# Work function and mean nearest-neighbour distance of films with (0001) faces that contain zinc

The table below lists the work function and mean nearest-neighbour distance of 9 films with (0001) faces that contain zinc. All values were calculated with PBEsol using VASP.

```
crystal,crystal structure,film,work function (eV),mean nearest-neighbour distance (Å)
Zn(0001),hcp,21.6 Å,4.2,2.61
ZnAg2(0001),–,"7 Å, Ag at the surface",4.9,2.61
ZnGa2(0001),–,"7 Å, Ga at the surface",3.8,2.61
LiZn3(0001),P6_3/mmc,6.4 Å,4.2,2.69
LiZn2Hg(0001),–,"7 Å, Zn at the surface",3.8,2.77
ZnAg3(0001),P6_3/mmc,9.3 Å,4.7,2.80
Sc2Zn3Cd3(0001),–,"10 Å, Zn at the surface",3.9,2.81
Mg9Zn6Sn5(0001),–,"13 Å, Zn at the surface",4.3,2.90
Mg15Zn2Ag3(0001),–,"12 Å, Zn at the surface",3.9,2.97
```

Among the crystals, 3 contain silver. Their mean work function is 4.5 eV, against 4.0 eV for the other crystals. If we compare the work function with the mean nearest-neighbour distance, no clear pattern appears in this set of crystals.